### Data brief: maximum atomic spin moment and gap between filled and empty levels of aluminium vacancies

This brief records the maximum atomic spin moment and gap between filled and empty levels calculated for 11 aluminium vacancies. All values came from HSE06@PBE calculations run in GPAW 26.7.0. The crystal structures had been relaxed with PBEsol before these calculations.

\begin{tabular}{lrrrr}
\hline
crystal & crystal structure & defect & max. spin moment of an atom (μB) & gap between filled and empty levels (eV) \\
\hline
AlF3 & R-3c & Al vacancy, cell of 31 atoms & 0.335 & 0.70 \\
Al2O3 & C2/m & Al vacancy (4-fold site), cell of 29 atoms & 0.449 & 0.71 \\
AlN & wurtzite & Al vacancy, cell of 35 atoms & 0.221 & 0.86 \\
Al2Ga2InN5 & Cm & Al vacancy (site 2 of 2), cell of 29 atoms & 0.258 & 0.88 \\
Al2H2SO3 & – & Al vacancy (4-fold site), sheet, cell of 31 atoms & 0.188 & 1.00 \\
AlGa2N3 & I-4m2 & Al vacancy, cell of 29 atoms & 0.223 & 1.02 \\
Ga3AlN4 & P-43m & Al vacancy, cell of 31 atoms & 0.227 & 1.02 \\
GaAlN2 & C222 & Al vacancy, −1.5\% biaxial strain in the (110) plane, cell of 31 atoms & 0.226 & 1.04 \\
GaAl3N4 & P-43m & Al vacancy, cell of 31 atoms & 0.225 & 1.12 \\
LiAlO2 & P4\_12\_12 & Al vacancy, cell of 31 atoms & 0.373 & 1.26 \\
Al2SiO5 & Pnma & Al vacancy (4-fold site), cell of 31 atoms & 0.469 & 1.66 \\
\hline
\end{tabular}

The maximum atomic spin moment was largest for the Al vacancy in Al2SiO5, with 0.469 μB, and smallest for the Al vacancy in Al2H2SO3, with 0.188 μB. In this set, the gap between filled and empty levels did not follow the maximum atomic spin moment in any clear way. The 6 crystals that contain nitrogen had a mean maximum atomic spin moment of 0.230 μB. The others had a mean of 0.363 μB.